Computed bulk modulus, band gap, Young's modulus and lattice parameter a for crystals of space group Imm2 that contain sulfur

The bulk modulus, band gap, Young's modulus and lattice parameter a shown here for 15 crystals of space group Imm2 that contain sulfur come from PBEsol calculations run in the unnamed code.

```
crystal     bulk modulus (GPa)  band gap (eV)  Young's modulus (GPa)   a (Å)
Mg2ZnCd2S5               62.69            1.9                   54.0  3.9961
Cd3TeSeS                 50.58            0.4                   41.5  4.3494
MgCdHg3S5                59.63            0.3                   45.4  4.1347
MgZn4S5                  73.87            2.3                   78.9  3.8229
Zn3SeS2                  73.88            1.7                   85.3  3.8519
MgHg2S3                  58.97            0.5                   44.8  4.1261
Hg3TeSeS                 50.18            0.0                   37.3  4.3818
Mg2Zn2CdS5               65.96            2.0                   61.4  3.9200
BeHg2S3                  69.17            0.5                   66.8  3.8196
CdHg2S3                  60.62            0.0                   44.9  4.1481
Ag2GeTeS2                58.54            0.0                   43.7  4.1345
MgZn4S3O2                92.24            0.8                   90.5  3.5908
Cd3SeS2                  58.11            0.8                   46.1  4.1772
Be4HgSe4S                75.49            1.6                  104.9  3.6687
Zn5TeSe2S2               66.26            1.1                   76.7  3.9773
```

The Young's modulus and the bulk modulus mostly move together, so a higher Young's modulus usually means a higher bulk modulus. Compare Cd3SeS2 with MgHg2S3. Although the Young's modulus of Cd3SeS2 is higher (46.1 GPa against 44.8 GPa), its bulk modulus is lower, at 58.11 GPa against 58.97 GPa. At 92.24 GPa, the bulk modulus of MgZn4S3O2 is the highest bulk modulus here. The lowest bulk modulus is that of Hg3TeSeS, at 50.18 GPa.

Keep in mind that these results say nothing about whether each crystal can be made. Some are known only from calculations.